# The ionisation energy and band gap of films with (0001) faces

In the table I have put together the ionisation energy and band gap of 14 films with (0001) faces. I calculated every value myself in SIESTA 5.4.2 at the LDA level. All structures were taken from an earlier relaxation with PBEsol.

| crystal | crystal structure | film | ionisation energy (eV) | band gap (eV) |
|---|---|---|---|---|
| Si7Se2O12(0001) | – | 13 Å, Se at the surface | 6.57 | 2.32 |
| SiO2(0001) | – | 13 Å, O at the surface | 8.70 | 3.80 |
| Ge15P2N18(0001) | – | 8 Å, P at the surface | 5.84 | 0.87 |
| TiZnO3(0001) | R-3 | 4.6 Å | 6.15 | 2.83 |
| Si3N4(0001) | P6_3/m | 7.3 Å | 5.96 | 1.76 |
| Ge15Sb2N18(0001) | – | 8 Å, Sb at the surface | 5.20 | 0.71 |
| GaInO3(0001) | R-3 | 18.8 Å | 6.58 | 1.73 |
| Ga2O3(0001) | R-3c | 9.0 Å | 7.24 | 2.84 |
| InCu3O2(0001) | R-3m | 13.0 Å | 4.55 | 0.32 |
| ScInO3(0001) | R-3 | 19.2 Å | 6.58 | 3.02 |
| Ge15As2N18(0001) | – | 8 Å, As at the surface | 5.66 | 0.81 |
| Ge3N4(0001) | – | 8 Å, N at the surface | 6.11 | 0.68 |
| Si7S2O12(0001) | – | 13 Å, S at the surface | 7.13 | 2.84 |
| MgGeO3(0001) | R-3 | 13.8 Å | 5.96 | 3.75 |

The ionisation energy ranges from 4.55 eV for InCu3O2(0001) to 8.70 eV for SiO2(0001). In general I found that a larger band gap goes together with a higher ionisation energy, but not in every case. For MgGeO3(0001) and GaInO3(0001), the relation is reversed. The band gap of MgGeO3(0001) is larger (3.75 eV against 1.73 eV), but its ionisation energy is lower (5.96 eV against 6.58 eV). SiO2(0001) and MgGeO3(0001) have nearly the same band gap (3.80 eV and 3.75 eV), but their ionisation energies are clearly different, at 8.70 eV and 5.96 eV.